**A comparison of longitudinal speed of sound and elastic constant C12 for crystals of two elements**

In the following table I have gathered the longitudinal speed of sound and elastic constant C12 of 7 crystals of two elements, which were obtained from LDA calculations carried out in GPAW 26.7.0.

```
crystal   structure  longitudinal speed of sound (km/s)  C12 (GPa)
HfCu      CsCl type                               3.942        143
RuSi      CsCl type                               7.125        153
Ag3Au    Cu3Au type                               3.900        139
CdSe       wurtzite                               3.687         50
TaW2         I4/mmm                               4.984        194
PdGe2      fluorite                               4.103        117
PbSe      rock salt                               3.430         12
```

Crystals with a higher longitudinal speed of sound tend to have a higher elastic constant C12 as well, although this is a general tendency and not a strict rule. An example that breaks the trend is RuSi, whose longitudinal speed of sound of 7.125 km/s is higher than the 4.984 km/s of TaW2, but whose elastic constant C12 of 153 GPa is lower than the 194 GPa of TaW2. The elastic constant C12 ranges from 12 GPa for PbSe, which has the lowest elastic constant C12, up to 194 GPa for TaW2, which has the highest elastic constant C12.